The table summarizes the band gap and surface energy computed for 13 films that contain arsenic, using the PBE method as implemented in VASP.

```
crystal            crystal structure    film  band gap (eV)  surface energy (J/m²)
InAs(10-10)                 wurtzite   3.8 Å           1.31                  0.330
GaInAsP(100)                  Pmn2_1   6.2 Å           0.62                  0.598
Al4Sb2AsP(11-20)                 R3m  10.5 Å           0.57                  0.513
MgSnAs2(11-20)                   R3m   8.7 Å           0.56                  0.460
BAs(110)                 zinc blende  15.3 Å           0.31                  1.464
Ni2AsPS2(001)                   P2_1  11.3 Å           0.00                  0.411
CeAsS(100)                    P4/nmm   3.9 Å           0.00                  0.630
Ga3B2SbAs4(11-20)                R3m   5.8 Å           0.00                  0.301
GdCuAs2(100)                  P4/nmm   7.9 Å           0.00                  1.002
Cs2ZrAsP(100)                   Immm  10.4 Å           0.00                  0.195
Al3SbAs2(100)                  I-4m2   6.3 Å           0.00                  0.664
CaNi2As2(100)                 I4/mmm   4.1 Å           0.00                  0.764
TiAlPdAs(100)                 Pmn2_1   3.6 Å           0.00                  1.129
```

No clear relation between surface energy and band gap is apparent in this set. A mean surface energy of 0.429 J/m² is found for the 4 crystals that contain phosphorus, and of 0.749 J/m² for the others.